For 7 crystals of space group Immm, the formation energy, lattice parameter a and density were calculated with SCAN+rVV10 using VASP 6.6.1, and the results are collected below.

| crystal | formation energy (eV/atom) | a (Å) | density (g/cm³) |
|---|---|---|---|
| Rh2Ir | −0.0357 | 2.6695 | 16.36 |
| NiRh2 | 0.0533 | 2.6583 | 11.73 |
| MgSn2S3 | −0.8003 | 3.8978 | 4.44 |
| MgPb2S3 | −0.9289 | 3.9409 | 6.34 |
| Rh2Ru | 0.0126 | 2.6654 | 12.67 |
| MgCd2S3 | −1.0416 | 3.7862 | 4.96 |
| PdRh2 | 0.0860 | 2.7113 | 12.48 |

The formation energy is usually lower where the lattice parameter a is larger. PdRh2 runs against this trend: its lattice parameter a is larger than that of Rh2Ru (2.7113 Å against 2.6654 Å), yet its formation energy is higher (0.0860 eV/atom against 0.0126 eV/atom). The formation energy is highest for PdRh2, at 0.0860 eV/atom, and lowest for MgCd2S3, at −1.0416 eV/atom. Grouping the crystals by whether they contain sulfur gives a mean formation energy of −0.9236 eV/atom for the 3 that do and 0.0290 eV/atom for the others.